**Crystals of space group P4/mmm: density, density of states near the Fermi level and formation energy**

In this exercise we work with 7 crystals of space group P4/mmm, whose density, density of states near the Fermi level and formation energy were computed at the PBE level in VASP 6.6.1. Only the mean atomic mass was obtained without calculation, simply from the formula.

| crystal | density (g/cm³) | mean atomic mass (u) | DOS within 0.2 eV of the Fermi level (states/eV per atom) | formation energy (eV/atom) |
|---|---|---|---|---|
| InPt6P | 17.15 | 165 | 0.728 | -0.133 |
| CoNiSi2 | 6.56 | 43 | 0.566 | -0.353 |
| TiCo6W | 10.58 | 73 | 0.953 | -0.179 |
| ZnAlNi6C2 | 7.24 | 47 | 0.534 | -0.158 |
| Ca2LiInO4 | 4.06 | 33 | 0.123 | -1.960 |
| Mg6ZnSn | 3.17 | 41 | 0.419 | -0.076 |
| HgPt5P | 17.56 | 172 | 0.452 | -0.200 |

The density ranges from 3.17 g/cm³ for Mg6ZnSn up to 17.56 g/cm³ for HgPt5P. As a rule, though not without exceptions, a higher density goes together with a higher mean atomic mass in this table. Ca2LiInO4 runs against this trend. Its density is higher than that of Mg6ZnSn (4.06 g/cm³ against 3.17 g/cm³), yet its mean atomic mass is lower (33 u against 41 u). Since density is mean atomic mass over volume per atom, the volume term decides here. The atoms of Mg6ZnSn occupy 21.577 Å³ each, those of Ca2LiInO4 only 13.611 Å³, so Mg6ZnSn is the less dense of the two despite its heavier atoms.

Compared with measurement, PBE usually gives slightly larger volumes and therefore slightly lower densities.